## Table of band gaps for crystals of two elements

Calculations with PBE0 in PySCF gave the band gaps shown here for 8 crystals of two elements. Lattice parameters and atomic positions come from an earlier relaxation with LDA. Mean atomic mass: obtained from the formula, not computed.

| crystal | structure | band gap (eV) | mean atomic mass (u) |
|---|---|---|---|
| CaS | rock salt | 4.5 | 36.1 |
| CaTe | rock salt | 3.1 | 83.8 |
| CaSe | rock salt | 3.9 | 59.5 |
| InAs | wurtzite | 1.1 | 94.9 |
| ZnO | rock salt | 3.1 | 40.7 |
| Ge3Sn | P3m1 | 0.0 | 84.1 |
| SrO | rock salt | 5.6 | 51.8 |
| CaO | rock salt | 6.4 | 28.0 |

Where the mean atomic mass is higher, the band gap is mostly smaller. An exception is CaSe: its mean atomic mass is higher than that of ZnO (59.5 u against 40.7 u), but its band gap is larger (3.9 eV against 3.1 eV). For CaTe and Ge3Sn, the mean atomic mass is 83.8 u and 84.1 u respectively, nearly the same, whereas the band gap is 3.1 eV and 0.0 eV.